### Results for crystals that contain molybdenum: volume per atom, density and formation energy

The table lists the volume per atom, density and formation energy of 15 crystals that contain molybdenum, calculated with r2SCAN in the unnamed code. The column for mean atomic mass is derived from the formula of each crystal and involves no calculation.

```
crystal     structure  mean atomic mass (u)  volume per atom (Å³)  density (g/cm³)  formation energy (eV/atom)
Co2MoB4          Immm                 36.72                   8.1            7.526                       -0.35
WMo3N4           Fdd2                 65.96                  10.0           10.911                       -0.44
Hf2Ti3MoN6         Cm                 56.71                  10.4            9.090                       -1.65
Ta3Mo3C5N          P2                 75.40                  10.8           11.589                       -0.40
Sr2TiMoO6       Fm-3m                 41.51                  12.2            5.637                       -3.03
V3MoSi2          Fmm2                 50.82                  13.5            6.270                       -0.44
WMoO6            Pmma                 46.97                  13.6            5.717                       -2.11
Rh5Mo           P-62m                101.75                  13.9           12.135                       -0.17
MoSiGe           F222                 65.55                  14.2            7.657                       -0.15
TaV2MoGe2        P4mm                 87.34                  14.8            9.770                       -0.29
Pd4Mo            R-3m                104.33                  15.0           11.569                       -0.03
Al5Mo            R-3c                 38.48                  15.2            4.216                       -0.26
TaMoSi          P-62m                101.66                  15.2           11.082                       -0.57
HfMoO5         Pmc2_1                 50.63                  16.9            4.969                       -2.56
K3MoI6          Fm-3m                 97.46                  45.3            3.571                       -1.22
```

Ranked by density, the crystals largely follow the same ranking in mean atomic mass, but the match is not exact. The tendency does not hold for Co2MoB4 and K3MoI6. Although Co2MoB4 has a higher density (7.526 g/cm³ against 3.571 g/cm³), its mean atomic mass is lower (36.72 u against 97.46 u). The volume per atom explains why K3MoI6 is the less dense of the two despite its heavier atoms: 45.3 Å³ for K3MoI6, compared with 8.1 Å³ for Co2MoB4. The 3 crystals that contain tantalum have a mean density of 10.814 g/cm³, against 7.439 g/cm³ for the others. For Ta3Mo3C5N and Pd4Mo, the density hardly differs (11.589 g/cm³ against 11.569 g/cm³), whereas the mean atomic mass differs markedly (75.40 u against 104.33 u). Of the crystals in the table, Rh5Mo has the highest density, at 12.135 g/cm³, and K3MoI6 has the lowest density, at 3.571 g/cm³.